We calculated density of states near the Fermi level, Fermi velocity and mean nearest-neighbour distance for 7 crystals that contain ruthenium. The method was LDA+SOC and the program was VASP 6.6.1. The results are collected in the table below. One column needs no calculation at all. The mean atomic mass comes straight from the chemical formula.

| crystal | structure | DOS within 0.2 eV of the Fermi level (states/eV per atom) | mean Fermi velocity (×10⁵ m/s) | mean nearest-neighbour distance (Å) | mean atomic mass (u) |
|---|---|---|---|---|---|
| NbRu | CsCl type | 1.532 | 3.3 | 2.71 | 96.99 |
| TaRu | CsCl type | 1.436 | 3.3 | 2.70 | 141.01 |
| PtRu | WC type | 1.273 | 3.6 | 2.68 | 148.07 |
| IrRu | WC type | 0.882 | 5.4 | 2.65 | 146.64 |
| RhRu | WC type | 1.042 | 4.7 | 2.63 | 101.99 |
| TiRu | CsCl type | 0.269 | 7.0 | 2.62 | 74.47 |
| AlRu | CsCl type | 0.745 | 5.8 | 2.56 | 64.03 |

For the mean nearest-neighbour distance, the two ends of the range are NbRu and AlRu. NbRu sits at the top with 2.71 Å, and AlRu sits at the bottom with 2.56 Å. Compare the columns for mean nearest-neighbour distance and density of states near the Fermi level. Where the mean nearest-neighbour distance is larger, the density of states near the Fermi level is mostly higher too. IrRu and RhRu go against this tendency. IrRu has the larger mean nearest-neighbour distance of the two (2.65 Å and 2.63 Å), but its density of states near the Fermi level of 0.882 states/eV per atom is lower than that of RhRu, which is 1.042 states/eV per atom.